# Crystals that contain tin: effective electron mass, band gap and effective hole mass

This entry covers 12 crystals that contain tin. Their effective electron mass, band gap and effective hole mass come from PBE calculations run in GPAW. All calculations start from structures that had already been relaxed with rev-vdW-DF2. The column for the mean atomic mass is taken from the formula rather than from the calculations. Calculations of this type leave open whether every one of these crystals can be made, and some have only ever existed on paper.

| crystal | mean atomic mass (u) | electron mass (mₑ) | band gap (eV) | hole mass (mₑ) |
|---|---|---|---|---|
| Sn2Pb2Se3S (Pm) | 115.10 | 0.24 | 0.4 | 0.2 |
| Ge3SnSe4 (P-1) | 81.56 | 0.20 | 0.7 | 0.3 |
| Ge6Sn2Se5S3 (Pm) | 72.76 | 0.26 | 0.8 | 0.3 |
| Ge3SnSe2S2 (Pm) | 69.83 | 0.22 | 0.8 | 0.4 |
| GeSnS2 (Pmc2_1) | 63.86 | 0.33 | 0.9 | 0.7 |
| SnO (Pmn2_1) | 67.35 | 0.33 | 1.4 | 0.9 |
| GeSnO2 (Cmc2_1) | 55.83 | 0.44 | 1.5 | 1.0 |
| CuSn2SbCl8 (P4mm) | 58.86 | 1.26 | 0.4 | 1.1 |
| CuSn2SbBr8 (P4mm) | 88.50 | 1.28 | 0.5 | 1.3 |
| SrSnS3 (R3m) | 60.50 | 0.25 | 0.3 | 1.3 |
| Sn2SbS2Br3 (Cmc2_1) | 82.88 | 0.35 | 0.8 | 1.9 |
| PtSnP2Se6 (C2) | 84.96 | 0.56 | 0.6 | 2.1 |

A larger effective hole mass tends to come with a larger effective electron mass in this table. Sn2SbS2Br3 does not fit this tendency. Its effective hole mass is larger than that of CuSn2SbCl8 (1.9 mₑ against 1.1 mₑ), yet its effective electron mass is smaller (0.35 mₑ against 1.26 mₑ).